Below are 7 point defects in crystals that contain platinum. For each, the table gives change in volume per atom, maximum gap near the Fermi level and distance to the site's neighbours, calculated with PBE in VASP 6.6.1.

```
crystal	crystal structure	defect	change in volume (%)	max. gap near the Fermi level (eV)	mean distance to neighbours (Å)
TiPtSi	half-Heusler	Ni-doped, cell of 24 atoms	-1.84	0.91	2.4636
TiPtGe	half-Heusler	Ir-doped, cell of 24 atoms	-0.07	0.82	2.5658
Zr2Pt2SiGe	R3m	Au-doped, cell of 24 atoms	0.78	1.15	2.7168
ZrPtSi	half-Heusler	Lu-doped, cell of 24 atoms	1.04	1.29	2.7276
TlPt2S3	P-3m1	Cd-doped, cell of 36 atoms	-4.81	0.37	2.9713
BaPt2S3	P4_12_12	Y-doped, cell of 24 atoms	-0.11	1.00	3.3701
CsKPtBr3Cl3	R3m	Na-doped, cell of 36 atoms	0.11	1.57	3.8092
```

In most cases, the maximum gap near the Fermi level is larger when the change in volume per atom is larger. This is a tendency, not a law. Take Ir-doped TiPtGe and Ni-doped TiPtSi. Ir-doped TiPtGe has the larger change in volume per atom, -0.07 % against -1.84 %. But its maximum gap near the Fermi level is smaller, 0.82 eV against 0.91 eV. The largest maximum gap near the Fermi level belongs to Na-doped CsKPtBr3Cl3 (1.57 eV). The smallest maximum gap near the Fermi level belongs to Cd-doped TlPt2S3 (0.37 eV).